Density, volume per atom and density of states near the Fermi level of crystals of four elements

This table covers 12 crystals of four elements. Their density, volume per atom and density of states near the Fermi level were calculated in CP2K at the LDA level. Mean atomic mass is set by the formula alone and is not a calculated quantity.

```
crystal            mean atomic mass (u)  density (g/cm³)  volume per atom (Å³)  DOS within 0.2 eV of the Fermi level (states/eV per atom)
ZnPb2Te2S (P-3m1)                 127.8             8.14                26.091                                                      0.052
SnSb2P2I2 (R3m)                    96.9             6.05                26.577                                                      0.539
Cd4TeSeS2 (P4mm)                   90.0             6.74                22.184                                                      0.161
Ti2As3P2I3 (Cm)                    76.3             5.30                23.931                                                      0.402
ZrSi3Ge5Pb (P1)                    74.6             6.05                20.485                                                      0.380
AlIn2As2N (Imm2)                   70.1             5.64                20.624                                                      0.095
CuSbBr2F2 (P4mm)                   63.9             5.66                18.738                                                      0.116
Ga3BAs3N (Cm)                      57.3             5.57                17.107                                                      0.105
ScCuAsCl (R3m)                     54.7             4.29                21.163                                                      0.880
VSnBC (R3m)                        48.1             6.54                12.213                                                      0.591
Si3GeSn2C4 (R3m)                   44.2             5.29                13.896                                                      0.097
ZrSi4Ge2C3 (R3m)                   38.5             4.66                13.711                                                      0.304
```

Comparing density of states near the Fermi level with density across the table reveals no clear pattern. In this set, the density of states near the Fermi level is highest for ScCuAsCl (0.880 states/eV per atom) and lowest for ZnPb2Te2S (0.052 states/eV per atom).

Compared with measurement, LDA usually gives slightly smaller volumes and hence slightly higher densities.